**Mean nearest-neighbour distance and effective electron mass for a set of crystals of space group Pm**

Consider 9 crystals of space group Pm. For each of them, mean nearest-neighbour distance and effective electron mass were calculated with r2SCAN, using VASP, and the results are collected in the table.

```
crystal,mean nearest-neighbour distance (Å),electron mass (mₑ)
Mg3Zn2CdTe6,2.7227,0.148
Cd10Te3Se5S2,2.6515,0.097
ZnCd2HgS4,2.4434,0.123
MgZn3Se3S,2.4263,0.160
Al4Ga2As3P3,2.3876,0.345
Sc2AlIn3N6,2.2156,0.412
Al3GaPN3,1.9567,0.242
Si2SnPbO8,1.8708,0.319
ZrHfSi2O8,1.7327,2.089
```

The mean nearest-neighbour distance ranges from 1.7327 Å for ZrHfSi2O8 up to 2.7227 Å for Mg3Zn2CdTe6. Mean nearest-neighbour distance and effective electron mass tend to move in opposite directions here, a larger mean nearest-neighbour distance mostly coming with a smaller effective electron mass.

Al4Ga2As3P3 runs against this trend. Its mean nearest-neighbour distance is larger than that of Al3GaPN3 (2.3876 Å against 1.9567 Å), yet its effective electron mass is larger (0.345 mₑ against 0.242 mₑ). Sc2AlIn3N6 and Si2SnPbO8 do not follow the tendency either. Here Sc2AlIn3N6 has the larger mean nearest-neighbour distance, at 2.2156 Å against 1.8708 Å for Si2SnPbO8, while its effective electron mass is larger, with 0.412 mₑ against 0.319 mₑ.

Keep in mind that some of these crystals exist only on paper, and calculations like these do not tell us whether all of them can be made.